### Crystals that contain potassium: calculated effective electron mass and minimum direct gap

The effective electron mass and minimum direct gap of 12 crystals that contain potassium are tabulated below. I obtained them from calculations with LDA, carried out in SIESTA 5.4.2. The geometries come from an earlier relaxation with r2SCAN. Mean atomic mass is fixed by the formula, so it is not a result of these calculations.

| crystal | structure | electron mass (mₑ) | minimum direct gap (eV) | mean atomic mass (u) |
|---|---|---|---|---|
| K3PCl6 | Fm-3m | 0.592 | 2.856 | 36 |
| CsKGe2Br6 | Pm | 0.561 | 3.076 | 80 |
| K3SbCl6 | Fm-3m | 0.615 | 3.209 | 45 |
| K3SbO4 | P-43n | 0.463 | 2.685 | 38 |
| K3LiO2 | Pn-3m | 0.408 | 1.571 | 26 |
| KScAg4O4 | I-4m2 | 0.327 | 1.083 | 58 |
| RbKNb2O6 | P4/mmm | 0.361 | 1.382 | 41 |
| K2GePbO4 | C2 | 1.233 | 2.921 | 53 |
| K2TaNbO6 | Fm-3m | 0.372 | 1.637 | 45 |
| KBiO2 | R-3m | 0.340 | 1.660 | 70 |
| K6Si2O7 | P2_1/c | 0.468 | 3.499 | 27 |
| K3SbS4 | I-43m | 0.449 | 2.167 | 46 |

I find the largest minimum direct gap for K6Si2O7, 3.499 eV, and the smallest minimum direct gap for KScAg4O4, 1.083 eV. The data show a positive link between minimum direct gap and effective electron mass, although some crystals may not follow it.

One exception is K6Si2O7: its minimum direct gap is larger than that of K2GePbO4 (3.499 eV against 2.921 eV), yet its effective electron mass is smaller (0.468 mₑ against 1.233 mₑ). The 8 crystals that contain oxygen have a mean minimum direct gap of 2.055 eV. For the others the mean is 2.827 eV.